Computed values of ionisation energy, band gap and electron affinity across films that contain gallium

The following table contains 9 films that contain gallium. For each, the ionisation energy, band gap and electron affinity were computed with r2SCAN+D3(BJ) in the unnamed code. The geometries were taken from an earlier relaxation carried out with r2SCAN.

```
crystal             crystal structure    film  ionisation energy (eV)  band gap (eV)  electron affinity (eV)
AlGaIn2Sb4(010)                    Cm   6.8 Å                   4.893          0.374                   4.519
GaIn5N6(10-10)                   P31m  15.6 Å                   5.343          0.541                   4.801
ScGa3C3(11-20)                  P-6m2   8.6 Å                   4.008          0.555                   3.453
Ga3InSb2As2(11-20)               P3m1  10.7 Å                   4.895          0.890                   4.006
Sr2GaSbO6(100)                   I4/m   8.3 Å                   6.207          1.715                   4.492
AlGa3P2N2(010)                     Cm   8.8 Å                   5.551          1.720                   3.831
Ga2O3(001)                       C2/m  22.6 Å                   7.063          1.742                   5.321
Al2Ga2GeO8(001)                  C2/m   7.6 Å                   6.980          2.001                   4.979
LuGaO3(11-20)                     R3c   8.1 Å                   6.654          3.097                   3.557
```

As a rule, the crystals whose ionisation energy is higher are also those whose band gap is larger. The tendency is not without exceptions. The tendency does not hold for Ga2O3(001) and LuGaO3(11-20): with 7.063 eV the ionisation energy of Ga2O3(001) is higher than the 6.654 eV of LuGaO3(11-20), while the band gap of Ga2O3(001), 1.742 eV, is smaller than that of LuGaO3(11-20), 3.097 eV. At the two ends of the range in band gap are AlGaIn2Sb4(010), with 0.374 eV, and LuGaO3(11-20), with 3.097 eV.